A table of band gaps for crystals that contain indium

In this example, Quantum ESPRESSO 7.5 and rVV10 were used to calculate the band gaps for 12 crystals that contain indium, and the results are collected in the table below. One detail to keep in mind is that the crystal structures were relaxed with PBE before these calculations were made. The mean atomic mass in the table is not a calculated result. It follows directly from the chemical formula.

| crystal | structure | mean atomic mass (u) | band gap (eV) |
|---|---|---|---|
| InAlN2 | P4/mmm | 42 | 1.157 |
| Sc3In2N5 | I4/mmm | 43 | 0.521 |
| InN | rock salt | 64 | 0.000 |
| GaIn3N4 | Pmm2 | 59 | 0.000 |
| Ga3InP4 | R3m | 56 | 0.771 |
| Sc7InN8 | C2/m | 34 | 0.478 |
| In2PN | P3m1 | 69 | 0.000 |
| Al3InN4 | Pm-3m | 31 | 2.017 |
| Sc2GaInN4 | Cmmm | 41 | 0.320 |
| GaIn3Se6 | R3 | 89 | 0.000 |
| Al4InSb4As | R3m | 78 | 0.000 |
| Sc4InN5 | Immm | 36 | 0.628 |

Next, compare mean atomic mass and band gap. In this table, a higher mean atomic mass usually goes along with a smaller band gap. Looking closely, InAlN2 and Sc7InN8 do not fit the pattern. The mean atomic mass is 42 u for InAlN2 and 34 u for Sc7InN8, while the band gap is 1.157 eV for InAlN2 and 0.478 eV for Sc7InN8, so the band gap of InAlN2 is larger.